Below are minimum direct gap and ionisation energy of 12 films with (110) faces that contain tellurium, all computed with PBEsol in SIESTA.

```
crystal            crystal structure                     film  minimum direct gap (eV)  ionisation energy (eV)
MgZnTe2(110)                       –  11 Å, Te at the surface                    2.291                   5.522
Mg5Zn5Te6Se4(110)                  –  11 Å, Se at the surface                    1.869                   5.583
ZnTe(110)                zinc blende                   15.0 Å                    1.848                   5.198
Mg5Zn5Te6S4(110)                   –   11 Å, S at the surface                    1.642                   5.439
HgTe(110)                zinc blende                    7.0 Å                    1.179                   4.856
BaTe(110)                  rock salt                    7.4 Å                    1.036                   3.154
Pb5Te2Se3(110)                  C2/m                    8.3 Å                    0.987                   4.669
MgTe2(110)                      Pa-3                    9.9 Å                    0.904                   4.867
TiPtSn2Te8(110)                    –  11 Å, Ti at the surface                    0.526                   4.990
HfPtSn2Te8(110)                    –  11 Å, Hf at the surface                    0.330                   4.871
ZrPtSn2Te8(110)                    –  11 Å, Zr at the surface                    0.255                   4.836
ScCoTe(110)             half-Heusler                    8.4 Å                    0.193                   3.251
```

Minimum direct gap ranges from 0.193 eV for ScCoTe(110) to 2.291 eV for MgZnTe2(110). As ionisation energy rises, minimum direct gap mostly rises too.

HfPtSn2Te8(110) and BaTe(110) break the pattern. The ionisation energy of HfPtSn2Te8(110) is higher (4.871 eV against 3.154 eV), but its minimum direct gap is smaller (0.330 eV against 1.036 eV). Mean minimum direct gap: 1.913 eV for the 4 crystals that contain zinc, 0.676 eV for the rest. For HgTe(110) and HfPtSn2Te8(110), ionisation energy is nearly equal (4.856 eV against 4.871 eV), while minimum direct gap differs clearly (1.179 eV against 0.330 eV).